The distance to the site's neighbours, change in volume per atom and substitution energy of point defects in crystals that contain hafnium from calculation

Collected below are the distance to the site's neighbours, change in volume per atom and substitution energy of 13 point defects in crystals that contain hafnium, obtained from PET-OMat-S calculations carried out with UPET.

| crystal | crystal structure | defect | mean distance to neighbours (Å) | change in volume (%) | substitution energy (eV) |
|---|---|---|---|---|---|
| HfTiO4 | I-4m2 | Ga-doped, −1.6% biaxial strain in the (001) plane, cell of 30 atoms | 2.0035 | 0.27 | 5.23 |
| HfC | P6_3mc | N-doped, cell of 32 atoms | 2.1718 | 0.31 | −2.68 |
| HfGeO4 | Cmmm | In-doped, cell of 24 atoms | 2.1820 | 4.31 | 1.52 |
| HfMoC | P31m | N-doped, cell of 27 atoms | 2.1821 | −0.38 | −1.41 |
| HfTaNbC3 | P3m1 | Ti-doped, cell of 24 atoms | 2.2348 | −0.79 | −0.76 |
| Hf5TiN6 | P-3m1 | Ta-doped, cell of 48 atoms | 2.2419 | −0.38 | 1.67 |
| Zr3HfCN3 | Pmmm | Ti-doped, cell of 32 atoms | 2.2710 | −0.87 | 0.57 |
| Zr3HfN4 | Pm-3m | Ti-doped, cell of 32 atoms | 2.2877 | −0.75 | 0.37 |
| HfZnCu2S4 | I-4 | Ag-doped, cell of 32 atoms | 2.5235 | 1.80 | 0.28 |
| HfCo2 | cubic Laves | Pt-doped, cell of 24 atoms | 2.5261 | 2.05 | −0.84 |
| Zr2Hf2Si4Se3S | I4mm | As-doped, cell of 48 atoms | 2.7102 | 0.34 | 0.02 |
| ScHf3 | P6_3/mmc | Y-doped, cell of 24 atoms | 3.2213 | 1.13 | 0.45 |
| BaHfAl4 | F-43m | Zr-doped, cell of 24 atoms | 3.3485 | 0.27 | −0.48 |

The change in volume per atom gives little indication of the distance to the site's neighbours here. No crystal in the table exceeds Zr-doped BaHfAl4 in distance to the site's neighbours (3.3485 Å), and none falls below Ga-doped HfTiO4 (2.0035 Å).

Defect energies in this section are for neutral defects, with atoms exchanged with the pure elements.